## Densities of states near the Fermi level across crystals that contain molybdenum

Calculations with PBEsol, run in SIESTA, supply the densities of states near the Fermi level of the 7 crystals that contain molybdenum in the table. A prior relaxation with r2SCAN supplies the crystal structures for these calculations. The formula alone determines the mean atomic mass, so this column is not a calculated result.

```
crystal           DOS within 0.2 eV of the Fermi level (states/eV per atom)  mean atomic mass (u)
Ta3Mo2 (I4/mmm)                                                       0.898                   147
Pd4Mo (I4/m)                                                          0.833                   104
TaNb2MoC2 (P3m1)                                                      0.372                    81
Co5RhMo2 (Amm2)                                                       0.797                    74
TaMo2Si5Ge (Cm)                                                       0.303                    65
Mo3C2 (P6_3/mmc)                                                      0.599                    62
TiMoN2 (P-3m1)                                                        0.314                    43
```

The mean atomic mass and the density of states near the Fermi level mostly rise together in this table. Compare TaNb2MoC2 with Co5RhMo2: the mean atomic mass of TaNb2MoC2, 81 u, exceeds that of Co5RhMo2, 74 u, yet the density of states near the Fermi level of TaNb2MoC2, 0.372 states/eV per atom, is lower than the 0.797 states/eV per atom of Co5RhMo2.